Minimum direct gaps in a set of crystals of three elements

Using r2SCAN in GPAW, the minimum direct gaps were calculated for 16 crystals of three elements, and these values make up the table below. The crystal structures used here had already been relaxed with PBEsol before these calculations were carried out. It should be said that the mean atomic mass does not come from the calculations but simply from the formula of each crystal.

| crystal | minimum direct gap (eV) | mean atomic mass (u) |
|---|---|---|
| CdSnS2 (R-3m) | 0.91 | 74 |
| CsYTe2 (R-3m) | 2.35 | 119 |
| MgCdS2 (P4/mmm) | 2.11 | 50 |
| Na2MoO4 (spinel) | 4.77 | 29 |
| Na7AgO4 (R-3m) | 1.46 | 28 |
| BiVO4 (I4_1/a) | 2.39 | 54 |
| ZnGa2O4 (spinel) | 3.29 | 38 |
| ZnCd2S3 (Imm2) | 1.81 | 64 |
| Li2MoO4 (spinel) | 4.29 | 25 |
| Al2InSb3 (P3m1) | 1.21 | 89 |
| Mg3AsP (Cmme) | 0.98 | 36 |
| Y2InN3 (P-3m1) | 2.40 | 56 |
| TaInO4 (P-4m2) | 3.56 | 60 |
| TiSnO3 (cubic perovskite) | 1.30 | 43 |
| Cu2WO4 (spinel) | 1.20 | 54 |
| RbLuS2 (R-3m) | 3.46 | 81 |

The two ends of the range of minimum direct gap are Na2MoO4, with the largest minimum direct gap of 4.77 eV, and CdSnS2, with the smallest minimum direct gap of 0.91 eV. Comparing the minimum direct gap with the mean atomic mass, no clear relation between the two can be seen for these crystals. CsYTe2 and BiVO4 have nearly the same minimum direct gap (2.35 eV and 2.39 eV), but their mean atomic mass differs clearly, being 119 u for CsYTe2 and 54 u for BiVO4.